For each of 7 crystals with the rock-salt structure, the table records the Young's modulus, density, lattice parameter a and lattice thermal conductivity at 300 K as calculated with PET-MAD-S 1.6 in UPET.

```
crystal,Young's modulus (GPa),density (g/cm³),a (Å),lattice thermal conductivity at 300 K (W/(m K))
CaSe,85,3.766,5.9436,14.74
MgO,321,3.607,4.2023,53.36
CaTe,65,4.276,6.3861,8.57
CaO,189,3.371,4.7984,26.29
NaF,84,2.870,4.5972,20.99
MgSe,114,4.177,5.4762,10.66
LiF,126,2.681,4.0053,14.23
```

The Young's modulus ranges from 65 GPa for CaTe to 321 GPa for MgO. On the whole, the lattice thermal conductivity at 300 K is higher where the Young's modulus is higher. Compared with NaF, MgSe has the higher Young's modulus (114 GPa against 84 GPa) and yet the lower lattice thermal conductivity at 300 K (10.66 W/(m K) against 20.99 W/(m K)).